**Films that contain lutetium: mean nearest-neighbour distance, electron affinity, band gap and ionisation energy**

This page gathers mean nearest-neighbour distance, electron affinity, band gap and ionisation energy for 8 films that contain lutetium. None of these numbers are measured. They come from PBEsol calculations run in the unnamed plane-wave code.

```
crystal,crystal structure,film,mean nearest-neighbour distance (Å),electron affinity (eV),band gap (eV),ionisation energy (eV)
Ba3Lu2O6(101),I4/mmm,4.2 Å,2.22,1.506,2.595,4.102
LuGaO3(001),C2/m,11.9 Å,1.90,4.834,1.646,6.480
LuCrO3(100),Pnma,11.0 Å,1.97,3.589,0.416,4.005
Lu2Se3(010),Immm,5.5 Å,2.68,3.962,1.778,5.739
Lu2Tl5Bi3Te10(11-20),–,"11 Å, Lu at the surface",3.05,4.044,0.434,4.478
Lu2Si2O7(110),C2/m,5.3 Å,1.73,2.859,3.536,6.395
Lu4S5O(100),C2,14.7 Å,2.39,3.196,2.407,5.602
LaLuY2O6(11-20),P3m1,3.7 Å,2.12,1.709,2.829,4.537
```

The largest electron affinity in the table belongs to LuGaO3(001) (4.834 eV). The smallest electron affinity belongs to Ba3Lu2O6(101) (1.506 eV). If you compare pairs of crystals, the one with the larger electron affinity mostly has the smaller band gap. An example that breaks the pattern: LuGaO3(001) (electron affinity 4.834 eV, band gap 1.646 eV) and LuCrO3(100) (electron affinity 3.589 eV, band gap 0.416 eV). Although the electron affinity of LuGaO3(001) is larger, its band gap is larger. We see the same kind of exception with Lu2Si2O7(110) and Ba3Lu2O6(101). With 2.859 eV, Lu2Si2O7(110) has a larger electron affinity than Ba3Lu2O6(101) at 1.506 eV, but Lu2Si2O7(110) has a band gap of 3.536 eV, which is larger than the 2.595 eV found for Ba3Lu2O6(101).